Listed below are 11 point defects in crystals that contain sulfur with their distance to the site's neighbours and maximum gap near the Fermi level, each worked out in SIESTA 5.4.2 with PBEsol+D3.

| crystal | crystal structure | defect | mean distance to neighbours (Å) | max. gap near the Fermi level (eV) |
|---|---|---|---|---|
| AgBS2 | I-42d | 25% Pb | 2.837 | 0.740 |
| ZnCd3Se2S2 | R3m | 12.5% Cl | 2.672 | 0.762 |
| Mg3Se2S | P-3m1 | 8.33% Al | 2.665 | 0.856 |
| Zn3Cd5Se4S4 | Cm | 10% Ga | 2.402 | 0.678 |
| SnS2 | – | Cl-doped, sheet, cell of 36 atoms | 2.776 | 1.367 |
| Bi2Sb2Te2SeS3 | – | 12.5% Si, sheet | 2.232 | 0.504 |
| Zn2Hg2SeS3 | P3m1 | Sb-doped, cell of 32 atoms | 2.562 | 0.240 |
| ZnS | zinc blende | Cl-doped, cell of 32 atoms | 2.512 | 2.237 |
| MgCdSeS | R3m | 14.3% Br | 2.781 | 1.682 |
| GaIn3Se2S2 | Pm | 12.5% Br | 2.805 | 0.515 |
| MgHgS2 | P3m1 | 11.1% Ga | 2.340 | 0.976 |

No crystal here goes above the distance to the site's neighbours of AgBS2 with 25% Pb, which is 2.837 Å, or below that of Bi2Sb2Te2SeS3 with 12.5% Si, which is 2.232 Å. Sorting by maximum gap near the Fermi level leaves the distance to the site's neighbours scattered without a clear pattern.